# The distance to the site's neighbours and change in volume per atom of oxygen-doped crystals, calculated

Listed below are 9 oxygen-doped crystals with their distance to the site's neighbours and change in volume per atom. All values were calculated with PET-OMAD-S, using UPET 0.3.1.

| crystal | crystal structure | defect | mean distance to neighbours (Å) | change in volume (%) |
|---|---|---|---|---|
| LuNi2B2C | I4/mmm | O-doped, cell of 30 atoms | 1.3160 | 0.98 |
| WC | WC type | O-doped, −1.5% biaxial strain in the (0001) plane, cell of 36 atoms | 2.2104 | 0.11 |
| HfMoCN | P3m1 | O-doped, cell of 36 atoms | 2.2642 | 0.10 |
| Zr2Hf3N5 | R-3m | O-doped, cell of 30 atoms | 2.3354 | 0.08 |
| HfTa4C5 | R-3m | O-doped, cell of 40 atoms | 2.3357 | 0.02 |
| Si3Ge2Sn | P3m1 | O-doped, cell of 24 atoms | 2.5773 | -0.08 |
| TaNbCN | Pmm2 | O-doped, cell of 32 atoms | 2.2573 | -0.36 |
| WP | WC type | O-doped, cell of 36 atoms | 2.4618 | -0.92 |
| TiWCS | P-6m2 | O-doped, cell of 32 atoms | 2.4349 | -2.09 |

Broadly, as the distance to the site's neighbours rises here, the change in volume per atom falls. Not every pair follows the tendency. O-doped Zr2Hf3N5 has a larger distance to the site's neighbours than O-doped TaNbCN (2.3354 Å and 2.2573 Å), but its change in volume per atom is larger (0.08 % and -0.36 %). Among the crystals, the 3 that contain tungsten average -0.97 % in change in volume per atom. The others average 0.12 %.